For 8 crystals that contain nitrogen, net spin moments per atom were computed at the LAK level using VASP and are summarized in the table. Structural relaxation was performed with PBEsol before the property calculations. The mean atomic mass column is obtained from composition alone, not from the calculations.

| crystal | structure | mean atomic mass (u) | net moment per atom (μB) |
|---|---|---|---|
| Hf4NbCrN6 | P-3m1 | 78.6 | 0.17 |
| ZrHf2TiVN5 | Imm2 | 61.7 | 0.02 |
| Nb2CrWN4 | Pmm2 | 59.7 | 0.24 |
| Zr4NbCrN6 | P-3m1 | 49.5 | 0.17 |
| NbCr2N3 | Immm | 39.8 | 0.74 |
| Ti4NbCrN6 | P-3m1 | 35.0 | 0.19 |
| Ti3Cr2N5 | C2/m | 31.8 | 0.42 |
| NbCrSi4N6 | P-3m1 | 28.4 | 0.38 |

Among the listed crystals, net spin moment per atom is largest for NbCr2N3 (0.74 μB) and smallest for ZrHf2TiVN5 (0.02 μB). In most cases the net spin moment per atom is smaller where the mean atomic mass is higher. Compared with NbCrSi4N6, NbCr2N3 has a higher mean atomic mass (39.8 u against 28.4 u), while its net spin moment per atom is larger (0.74 μB against 0.38 μB).